For 13 crystals with the rutile structure, the lattice parameter c, density of states near the Fermi level and mean nearest-neighbour distance were computed with VASP using PBEsol. The values are collected in the table below.

```
crystal	c (Å)	DOS within 0.2 eV of the Fermi level (states/eV per atom)	mean nearest-neighbour distance (Å)
RuO2	3.0939	0.6	1.934
IrO2	3.1646	0.5	1.959
NbO2	2.8870	0.5	2.011
IrS2	3.6921	0.9	2.314
MoS2	3.1671	0.6	2.353
WS2	3.1675	0.5	2.354
CaSi2	5.8956	0.4	2.373
VSe2	3.2899	0.9	2.405
NbS2	3.2896	0.5	2.409
CaGe2	5.9478	0.4	2.439
IrSe2	3.9059	1.1	2.445
FePb2	3.3883	1.0	2.575
GeTe2	4.1255	0.8	2.780
```

Crystals with a larger lattice parameter c tend to have a larger mean nearest-neighbour distance as well. Counter to this trend, the lattice parameter c of CaSi2 (5.8956 Å) is larger than that of FePb2 (3.3883 Å), and yet the mean nearest-neighbour distance of CaSi2 (2.373 Å) is smaller than that of FePb2 (2.575 Å). In the case of IrS2 and NbS2, the trend fails as well. With 3.6921 Å, the lattice parameter c of IrS2 is larger than that of NbS2 (3.2896 Å), whereas the mean nearest-neighbour distance of IrS2, at 2.314 Å, is smaller than the 2.409 Å of NbS2. Averaged over the 3 crystals that contain oxygen, the lattice parameter c is 3.0485 Å, whereas the others average 3.9869 Å.